Listed below are 17 crystals of space group R3c with their band gap, formation energy and lattice parameter a, as obtained from PBE calculations in CP2K.

\begin{tabular}{lrrr}
\hline
crystal & band gap (eV) & formation energy (eV/atom) & a (Å) \\
\hline
MgTiO3 & 3.4 & -2.91 & 5.147 \\
TiAlO3 & 0.0 & -2.81 & 5.009 \\
HfCdO3 & 2.3 & -2.57 & 5.576 \\
AlInSe3 & 0.0 & -0.62 & 6.759 \\
ScAlO3 & 4.7 & -3.22 & 5.107 \\
MgSiO3 & 4.9 & -2.55 & 4.907 \\
AlGaSe3 & 0.0 & -0.60 & 6.540 \\
MgZrO3 & 4.8 & -3.08 & 5.366 \\
NaTaO3 & 2.7 & -2.74 & 5.536 \\
TiGaO3 & 0.0 & -2.23 & 5.160 \\
LiNbO3 & 3.5 & -2.56 & 5.206 \\
MnSnO3 & 0.0 & -1.44 & 5.458 \\
GaBiO3 & 2.8 & -1.35 & 5.630 \\
AlBiSe3 & 1.0 & -0.49 & 7.077 \\
YAlSe3 & 1.5 & -1.28 & 6.929 \\
NbCuO3 & 0.9 & -1.87 & 5.253 \\
NaNbO3 & 2.8 & -2.48 & 5.571 \\
\hline
\end{tabular}

Where the lattice parameter a is larger, the formation energy is mostly higher as well. The tendency does not hold in every case. Compare MgZrO3 and MgSiO3: the former has the larger lattice parameter a (5.366 Å against 4.907 Å), but its formation energy is lower (−3.08 eV/atom against −2.55 eV/atom). Lattice parameter a: 5.576 Å (HfCdO3) against 5.253 Å (NbCuO3). Formation energy: −2.57 eV/atom (HfCdO3) against −1.87 eV/atom (NbCuO3). Here too the lattice parameter a of HfCdO3 is larger and its formation energy is lower, contrary to the tendency.